The table lists shear modulus, elastic constant C11, transverse speed of sound and elastic constant C12 for 10 crystals of three elements. I calculated all values with PET-OMAD-S in UPET 0.3.1.

| crystal | shear modulus (GPa) | C11 (GPa) | transverse speed of sound (km/s) | C12 (GPa) |
|---|---|---|---|---|
| TaNbC2 (R3m) | 64 | 316.1 | 2.67 | 177.5 |
| CoSbS (P2_13) | 87 | 265.8 | 3.42 | 57.8 |
| Rb2SeBr6 (Fm-3m) | 7 | 19.3 | 1.29 | 9.3 |
| Al5B2As7 (R3m) | 41 | 131.3 | 3.22 | 48.4 |
| Ga3InN4 (P-43m) | 83 | 233.5 | 3.60 | 131.3 |
| MgPb2S3 (P-3m1) | 38 | 99.3 | 2.42 | 37.5 |
| YRu2P2 (I4/mmm) | 102 | 301.5 | 3.64 | 131.9 |
| LiOsO3 (R3c) | 78 | 257.1 | 3.04 | 75.2 |
| Ge2SnPb2 (R3m) | 12 | 51.9 | 1.29 | 30.0 |
| Na2HgO2 (I4/mmm) | 28 | 78.6 | 2.16 | 11.4 |

The elastic constant C12 ranges from 9.3 GPa for Rb2SeBr6 to 177.5 GPa for TaNbC2. Where the elastic constant C12 is higher, the elastic constant C11 is mostly higher as well. Compare Ga3InN4 and CoSbS. The elastic constant C12 of Ga3InN4 is higher (131.3 GPa against 57.8 GPa), but its elastic constant C11, 233.5 GPa, is lower than that of CoSbS, 265.8 GPa.